Below are the density of states near the Fermi level and Fermi velocity of 14 crystals of two elements. The values come from PBEsol calculations done in PySCF, not from measurement. The relaxation of the structures was carried out with PBE, before the calculations reported here. The column with the mean atomic mass needs no calculation, since the formula fixes it.

| crystal | structure | DOS within 0.2 eV of the Fermi level (states/eV per atom) | mean Fermi velocity (×10⁵ m/s) | mean atomic mass (u) |
|---|---|---|---|---|
| TiS | rock salt | 1.016 | 5.5 | 40 |
| TiNi | CsCl type | 1.366 | 3.4 | 53 |
| NbN | wurtzite | 0.288 | 3.3 | 53 |
| LiAg2 | P-3m1 | 0.285 | 11.1 | 74 |
| YZn | CsCl type | 1.122 | 3.1 | 77 |
| HfN | WC type | 0.777 | 3.4 | 96 |
| HfN | wurtzite | 0.688 | 4.1 | 96 |
| TiOs | CsCl type | 0.186 | 7.4 | 119 |
| NbW | CsCl type | 0.624 | 7.8 | 138 |
| NbW | Cmme | 0.643 | 6.0 | 138 |
| WMo | Imma | 0.519 | 7.2 | 140 |
| WMo | Cmmm | 0.527 | 7.6 | 140 |
| LaBi | rock salt | 0.168 | 6.3 | 174 |
| PrHg2 | P6/mmm | 3.436 | 0.9 | 181 |

In most cases, the crystal with the higher density of states near the Fermi level has the lower Fermi velocity. Compare TiS and NbN: TiS has a higher density of states near the Fermi level, 1.016 states/eV per atom against 0.288 states/eV per atom, and still its Fermi velocity of 5.5 ×10⁵ m/s is higher than the 3.3 ×10⁵ m/s of NbN. PrHg2 has the highest density of states near the Fermi level in the table, 3.436 states/eV per atom, and LaBi the lowest, 0.168 states/eV per atom.